## Computed volume per atom, maximum zone-centre phonon frequency without LO shift and minimum optical phonon frequency for crystals of space group C2

Here are 7 crystals of space group C2. We calculated their volume per atom, maximum zone-centre phonon frequency without LO shift and minimum optical phonon frequency with PBEsol, using the unnamed code.

<table>
<tr><th>crystal</th><th>volume per atom (Å³)</th><th>max. phonon at Γ, no LO shift (cm⁻¹)</th><th>min. optical phonon at Γ (cm⁻¹)</th></tr>
<tr><td>Cd6TeS5</td><td>26.08</td><td>285.97</td><td>42.89</td></tr>
<tr><td>AlGa2In3As6</td><td>25.32</td><td>331.68</td><td>57.53</td></tr>
<tr><td>Al2Cu2Te3S</td><td>24.33</td><td>382.86</td><td>60.87</td></tr>
<tr><td>ZrSi5Ge6</td><td>22.51</td><td>386.70</td><td>38.66</td></tr>
<tr><td>TaSi5Ge6</td><td>22.02</td><td>382.46</td><td>54.34</td></tr>
<tr><td>Si2GeO6</td><td>13.04</td><td>1090.96</td><td>119.47</td></tr>
<tr><td>Sn3CO8</td><td>12.38</td><td>1164.11</td><td>62.83</td></tr>
</table>

Which crystal has the highest maximum zone-centre phonon frequency without LO shift? That's Sn3CO8, at 1164.11 cm⁻¹. The lowest belongs to Cd6TeS5, at 285.97 cm⁻¹. Put the maximum zone-centre phonon frequency without LO shift next to the volume per atom. Mostly, when one goes up, the other goes down. But look at Al2Cu2Te3S and TaSi5Ge6. Al2Cu2Te3S has the higher maximum zone-centre phonon frequency without LO shift, 382.86 cm⁻¹ against 382.46 cm⁻¹. Yet its volume per atom is larger: 24.33 Å³ against 22.02 Å³.